**The Fermi velocity and density of states near the Fermi level of crystals of three elements**

The table below lists the Fermi velocity and density of states near the Fermi level of 10 crystals of three elements. All values were calculated with r2SCAN using VASP 6.6.1. All calculations were performed on structures that had been relaxed with PBEsol beforehand.

| crystal | mean Fermi velocity (×10⁵ m/s) | DOS within 0.2 eV of the Fermi level (states/eV per atom) |
|---|---|---|
| VCo2Si (Heusler) | 2.4 | 0.6 |
| Zr2CoCu (Pm) | 2.5 | 0.8 |
| Fe2CoPd (P-6m2) | 2.9 | 0.9 |
| CoNiCu2 (Pmmm) | 3.2 | 0.8 |
| Al2CoIr (Heusler) | 3.5 | 0.4 |
| LiTiO2 (R-3m) | 3.8 | 0.4 |
| TiMoH (Amm2) | 4.2 | 0.6 |
| ZnHgSe2 (R-3m) | 4.9 | 0.3 |
| La2CF (R-3m) | 5.9 | 0.3 |
| In2PN (R-3m) | 7.1 | 0.2 |

Among the crystals listed, Fe2CoPd has the highest density of states near the Fermi level, at 0.9 states/eV per atom, whereas the lowest density of states near the Fermi level, 0.2 states/eV per atom, belongs to In2PN. The density of states near the Fermi level and the Fermi velocity are broadly related in the opposite sense, a higher density of states near the Fermi level usually going with a lower Fermi velocity. The tendency does not hold for Fe2CoPd and VCo2Si. Here Fe2CoPd has the higher density of states near the Fermi level (0.9 states/eV per atom, against 0.6 states/eV per atom for VCo2Si), but its Fermi velocity, 2.9 ×10⁵ m/s, is higher than the 2.4 ×10⁵ m/s found for VCo2Si. Of the crystals listed, 5 contain cobalt. Their mean density of states near the Fermi level is 0.7 states/eV per atom, against 0.4 states/eV per atom for the others.